This memo covers 16 crystals with the cubic perovskite structure. Their band gaps come from HSE06@PBE calculations run in GPAW and are given in the table that follows. Structural relaxation was done separately, with PBE, ahead of the calculations reported here. The mean atomic mass is listed for reference only. It is taken from the formula and was not calculated.

| crystal | band gap (eV) | mean atomic mass (u) |
|---|---|---|
| KMgF3 | 9.194 | 24.1 |
| RbMgF3 | 9.144 | 33.4 |
| BaLiF3 | 8.791 | 40.3 |
| CsMgF3 | 8.785 | 42.8 |
| RbCaF3 | 8.531 | 36.5 |
| CsSrF3 | 8.284 | 55.5 |
| NaMgF3 | 8.117 | 20.9 |
| LiMgF3 | 5.627 | 17.6 |
| CaHfO3 | 5.369 | 53.3 |
| LaAlO3 | 5.103 | 42.8 |
| YAlO3 | 4.675 | 32.8 |
| CsPbF3 | 3.970 | 79.4 |
| KTaO3 | 3.858 | 53.6 |
| TaAgO3 | 3.307 | 67.4 |
| BaAgF3 | 2.029 | 60.4 |
| CsSnI3 | 0.955 | 126.5 |

Sorting by mean atomic mass and by band gap gives broadly opposite orders, since crystals with a higher mean atomic mass tend to have a smaller band gap. A counterexample: BaLiF3 (mean atomic mass 40.3 u, band gap 8.791 eV) and LiMgF3 (mean atomic mass 17.6 u, band gap 5.627 eV). The mean atomic mass of BaLiF3 is higher, yet its band gap is larger. A second exception is CsSrF3, which has a higher mean atomic mass than YAlO3 (55.5 u against 32.8 u), yet its band gap is larger than that of YAlO3 (8.284 eV against 4.675 eV). RbMgF3 and YAlO3 have nearly the same mean atomic mass (33.4 u and 32.8 u), but clearly different band gap: 9.144 eV against 4.675 eV.